# Table of mean nearest-neighbour distance and surface energy for films with (010) faces

The table lists the mean nearest-neighbour distance and surface energy of 14 films with (010) faces, calculated with MACE-MPA-0 in MACE.

| crystal | crystal structure | film | mean nearest-neighbour distance (Å) | surface energy (J/m²) |
|---|---|---|---|---|
| NbWB2(010) | Amm2 | 4.8 Å | 2.051 | 3.314 |
| TiTaAl4(010) | Amm2 | 7.9 Å | 2.723 | 1.781 |
| VCrAs2(010) | Pmc2_1 | 6.2 Å | 2.380 | 1.648 |
| Li2AlGaO4(010) | C2/m | 7.2 Å | 1.918 | 1.638 |
| TaAsP(010) | C2/m | 6.7 Å | 2.414 | 1.587 |
| AlCu(010) | P2_1/m | 6.8 Å | 2.489 | 1.298 |
| PdPt5Ge3(010) | Amm2 | 11.6 Å | 2.496 | 1.216 |
| SiGeO4(010) | Cmmm | 12.4 Å | 1.817 | 0.961 |
| Y2O3(010) | Pccn | 6.1 Å | 2.209 | 0.902 |
| Ta2O5(010) | Cmmm | 6.5 Å | 1.937 | 0.697 |
| FeTeS(010) | Pmn2_1 | 4.9 Å | 2.212 | 0.601 |
| La4S5O(010) | Cm | 4.3 Å | 2.564 | 0.545 |
| Zn4SeS3(010) | Cm | 7.8 Å | 2.323 | 0.387 |
| InBi(010) | Immm | 15.5 Å | 3.117 | 0.249 |

Of all entries, NbWB2(010) has the highest surface energy, at 3.314 J/m². InBi(010) has the lowest, at 0.249 J/m². Knowing the mean nearest-neighbour distance of a crystal in this table says little about its surface energy.